Crystals of space group Cmmm that contain nitrogen: volume per atom, effective electron mass and Debye temperature

We calculated the volume per atom, effective electron mass and Debye temperature for 9 crystals of space group Cmmm that contain nitrogen with PBEsol in VASP 6.6.1, and the results are listed below. You do not need a calculation for the mean atomic mass: it comes straight from the formula.

| crystal | volume per atom (Å³) | electron mass (mₑ) | elastic Debye temperature (K) | mean atomic mass (u) |
|---|---|---|---|---|
| YAlIn2N4 | 11.911 | 0.12 | 555.60 | 50.2 |
| ScAlIn2N4 | 11.267 | 0.16 | 621.89 | 44.7 |
| Y2ScAlN4 | 12.405 | 0.18 | 690.38 | 38.2 |
| YSc2GaN4 | 11.566 | 0.21 | 664.46 | 38.1 |
| ScAlGa2N4 | 9.602 | 0.21 | 790.88 | 33.4 |
| Sc3InN4 | 11.550 | 0.27 | 727.19 | 38.2 |
| Sc2AlInN4 | 10.858 | 0.27 | 761.79 | 36.0 |
| YSc2InN4 | 12.364 | 0.28 | 643.08 | 43.7 |
| Ca4ZnCdN4 | 16.266 | 1.03 | 444.60 | 39.4 |

The Debye temperature runs from 444.60 K for Ca4ZnCdN4 up to 790.88 K for ScAlGa2N4. As a general tendency, the mean atomic mass is lower where the Debye temperature is higher. The trend is not followed by ScAlIn2N4 and Ca4ZnCdN4. The Debye temperature of ScAlIn2N4 is higher (621.89 K, against 444.60 K for Ca4ZnCdN4), while the mean atomic mass of ScAlIn2N4, at 44.7 u, is higher than the 39.4 u of Ca4ZnCdN4. These results don't tell us which crystals can be made in practice. Some of the crystals here exist only on paper.